Table of maximum gap near the Fermi level, maximum shift of a host atom and defect formation energy for point defects in crystals that contain zinc

The 11 point defects in crystals that contain zinc in this table are compared by maximum gap near the Fermi level, maximum shift of a host atom and defect formation energy. The calculations used r2SCAN+D3(BJ)-ATM and were run in the unnamed code.

```
crystal	crystal structure	defect	max. gap near the Fermi level (eV)	max. shift of a host atom (Å)	defect formation energy (eV)
Mg2ZnO3	P-3m1	Zn vacancy, cell of 23 atoms	4.2	0.10	6.129
Mg5Zn2O7	C2/m	O vacancy (next to 4 Mg and 2 Zn), cell of 55 atoms	2.9	0.38	6.156
Zn2BiSbO6	R-3	Zn vacancy, cell of 39 atoms	2.7	0.33	4.861
ZnS	wurtzite	S vacancy, cell of 35 atoms	2.5	0.55	4.270
ScZnAlO4	R3m	O vacancy (next to 1 Al and 3 Sc), −3% biaxial strain in the (0001) plane, cell of 27 atoms	2.2	0.05	7.257
Mg2ZnCdO4	Pmm2	O vacancy (site 1 of 4), cell of 31 atoms	2.0	0.31	5.174
Zn3TeO6	R3	Zn vacancy (site 1 of 3), cell of 39 atoms	1.8	0.23	6.275
Mg2Zn4Te5Se	P3m1	Te vacancy (site 4 of 5), cell of 35 atoms	1.4	1.09	3.590
ZnSn3O4	P-1	Sn vacancy (site 3 of 3), cell of 31 atoms	1.2	0.68	2.394
Zn2Cd3Te3S2	R3m	S-on-Te antisite (next to 4 Cd), cell of 30 atoms	0.6	0.43	-0.915
Zn2CdO3	P6_3mc	O vacancy (next to 3 Cd and 1 Zn), cell of 47 atoms	0.6	0.29	2.303
```

As a rule, a higher defect formation energy goes with a larger maximum gap near the Fermi level, though not in every case. Compare the Zn vacancy in Zn3TeO6 (defect formation energy 6.275 eV, maximum gap near the Fermi level 1.8 eV) with the Zn vacancy in Zn2BiSbO6 (defect formation energy 4.861 eV, maximum gap near the Fermi level 2.7 eV). The defect formation energy is higher for the Zn vacancy in Zn3TeO6, but the maximum gap near the Fermi level is smaller, contrary to the tendency. Averaged over the 3 crystals that contain cadmium, the maximum gap near the Fermi level is 1.1 eV, compared with 2.4 eV for the rest.